Below are the distance to the site's neighbours, change in volume per atom and gap between filled and empty levels of 7 indium-doped crystals that contain fluorine. All values come from PBE calculations run in VASP.

```
crystal	crystal structure	defect	mean distance to neighbours (Å)	change in volume (%)	gap between filled and empty levels (eV)
ScF3	ReO3 type	In-doped, cell of 32 atoms	2.079	1.175	5.819
Rb2KCrF6	Fm-3m	In-doped, cell of 40 atoms	2.087	3.166	2.386
CaSnF6	R-3	In-doped, cell of 32 atoms	2.094	3.190	0.000
SnF2	P4_12_12	In-doped, cell of 24 atoms	2.225	-1.658	0.403
CaCdF4	R-3m	In-doped, cell of 24 atoms	2.352	0.946	0.000
CaF2	Pnma	In-doped, cell of 24 atoms	2.420	1.885	0.162
BaZnSbF	P4/nmm	In-doped, cell of 32 atoms	2.887	1.668	0.000
```

Splitting the table, the 3 crystals that contain calcium give a mean gap between filled and empty levels of 0.054 eV and the others a mean of 2.152 eV. As a rule, the distance to the site's neighbours falls as the gap between filled and empty levels rises, although individual crystals deviate. One exception is In-doped CaF2 compared with In-doped CaSnF6. Its gap between filled and empty levels of 0.162 eV exceeds the 0.000 eV of In-doped CaSnF6, while its distance to the site's neighbours of 2.420 Å is larger than the 2.094 Å of In-doped CaSnF6.